**Volume per atom, density, lattice parameter c and band gap of crystals of space group Pmc2_1: calculated values**

The table lists the volume per atom, density, lattice parameter c and band gap of 13 crystals of space group Pmc2_1. I calculated all values with WC in SIESTA.

\begin{tabular}{lrrrr}
\hline
crystal & volume per atom (Å³) & density (g/cm³) & c (Å) & band gap (eV) \\
\hline
Pt2SiGe & 15.8 & 12.871 & 5.71 & 0.000 \\
FeNiB2 & 7.8 & 7.281 & 5.21 & 0.000 \\
WMoN2 & 10.0 & 12.742 & 5.68 & 0.000 \\
FeCoB2 & 7.7 & 7.330 & 5.22 & 0.000 \\
Ni2SiGe & 12.6 & 7.184 & 5.28 & 0.000 \\
Ni3PtGe4 & 14.1 & 9.734 & 5.51 & 0.000 \\
Pd2SiGe & 15.4 & 8.433 & 5.72 & 0.000 \\
GaAlAs2 & 23.2 & 4.403 & 6.62 & 0.974 \\
GaAlP2 & 20.7 & 3.189 & 6.37 & 1.326 \\
AlGaAsP & 21.9 & 3.841 & 6.49 & 1.329 \\
ZnGeO2 & 14.7 & 4.812 & 5.04 & 1.952 \\
MgZnO2 & 12.0 & 4.222 & 5.14 & 2.025 \\
HfTiO4 & 17.8 & 4.510 & 5.97 & 2.874 \\
\hline
\end{tabular}

Crystals with a larger band gap mostly have a lower density. Against this trend, HfTiO4 has a density of 4.510 g/cm³, which is higher than the 3.189 g/cm³ of GaAlP2, although its band gap of 2.874 eV is larger than the 1.326 eV of GaAlP2. Along Ni2SiGe 7.184 g/cm³, Pd2SiGe 8.433 g/cm³, Pt2SiGe 12.871 g/cm³, where one element moves down its group, the density rises step by step. In this set, Pt2SiGe has the highest density and GaAlP2 the lowest density, with values of 12.871 g/cm³ and 3.189 g/cm³. I split the table into the 3 crystals that contain gallium and the others. The mean density is 3.811 g/cm³ in the first group and 7.912 g/cm³ in the second.

Band gaps calculated with WC are usually smaller than measured ones.